This table brings together 10 films that contain silicon and reports their work function and density of states near the Fermi level, which we compute with r2SCAN in VASP 6.6.1. A prior relaxation with PBEsol supplies the crystal structures for these calculations.

| crystal | crystal structure | film | work function (eV) | DOS within 0.2 eV of the Fermi level (states/eV per atom) |
|---|---|---|---|---|
| CoNiSi2(010) | Pmn2_1 | 10.3 Å | 5.0 | 0.640 |
| CoSi2(110) | fluorite | 5.6 Å | 4.9 | 0.470 |
| CoNiSiGe(100) | P2_1 | 9.0 Å | 4.6 | 0.512 |
| AlPt3Si2(100) | – | 8 Å, Al at the surface | 4.4 | 0.452 |
| TiNbSi4(110) | F222 | 8.3 Å | 4.2 | 0.424 |
| TaSi2(0001) | P6_422 | 6.6 Å | 4.2 | 0.767 |
| NbWSi4(100) | Cmmm | 9.1 Å | 4.2 | 0.496 |
| TiTaSi2(010) | P-6m2 | 8.7 Å | 3.5 | 0.628 |
| CaSi(001) | Cmcm | 13.5 Å | 3.3 | 0.187 |
| YTaSi2(010) | Pmc2_1 | 10.6 Å | 3.2 | 0.548 |

Of all entries, TaSi2(0001) shows the highest density of states near the Fermi level (0.767 states/eV per atom), while CaSi(001) shows the lowest (0.187 states/eV per atom). The density of states near the Fermi level and the work function show no clear relation in this table.

The density of states near the Fermi level hardly separates CoNiSi2(010) from TiTaSi2(010), at 0.640 states/eV per atom and 0.628 states/eV per atom, while the work function does, at 5.0 eV and 3.5 eV. A mean density of states near the Fermi level of 0.648 states/eV per atom characterizes the 3 crystals that contain tantalum, while the remaining crystals average 0.454 states/eV per atom.